Change in volume per atom, distance to the site's neighbours and density of states near the Fermi level of sulfur-doped crystals

The table lists 12 sulfur-doped crystals with their change in volume per atom, distance to the site's neighbours and density of states near the Fermi level. We calculate all values with PBE in GPAW.

| crystal | crystal structure | defect | change in volume (%) | mean distance to neighbours (Å) | DOS within 0.4 eV of the Fermi level (states/eV per atom) |
|---|---|---|---|---|---|
| ZrZnP | P-62m | S-doped, cell of 27 atoms | 0.5 | 2.7275 | 0.6 |
| PdSe2 | Pa-3 | S-doped, cell of 24 atoms | −0.9 | 2.5050 | 0.6 |
| Na2Re2AsP | P4mm | S-doped, +3% biaxial strain in the (001) plane, cell of 24 atoms | −0.2 | 2.4198 | 0.5 |
| W2C | P-31m | S-doped, cell of 27 atoms | 3.2 | 2.3376 | 0.5 |
| LiFeP | P4/nmm | S-doped, cell of 24 atoms | −0.4 | 2.1941 | 0.5 |
| HfTiSiC | Pmc2_1 | S-doped, cell of 32 atoms | 2.7 | 2.4078 | 0.4 |
| Hf5Al2C3 | R-3m | S-doped, cell of 30 atoms | 1.5 | 2.4413 | 0.3 |
| FeTe2 | Pnnm | S-doped, cell of 24 atoms | −2.1 | 2.4142 | 0.3 |
| HfN | rock salt | S-doped, cell of 32 atoms | 3.1 | 2.4669 | 0.3 |
| Sc2PBr3 | P4/mmm | S-doped, cell of 24 atoms | −0.2 | 2.7668 | 0.3 |
| Sc2PCl3 | P4/mmm | S-doped, cell of 24 atoms | −0.4 | 2.6658 | 0.2 |
| Si2GeC | P3m1 | S-doped, cell of 36 atoms | 4.3 | 2.4997 | 0.2 |

S-doped LiFeP shows the smallest distance to the site's neighbours, 2.1941 Å. S-doped Sc2PBr3 shows the largest, 2.7668 Å. We find no clear link between the distance to the site's neighbours and the density of states near the Fermi level in these crystals. A similar distance to the site's neighbours does not mean a similar density of states near the Fermi level. S-doped Na2Re2AsP has 2.4198 Å and S-doped FeTe2 has 2.4142 Å, but the density of states near the Fermi level is 0.5 states/eV per atom for S-doped Na2Re2AsP and 0.3 states/eV per atom for S-doped FeTe2.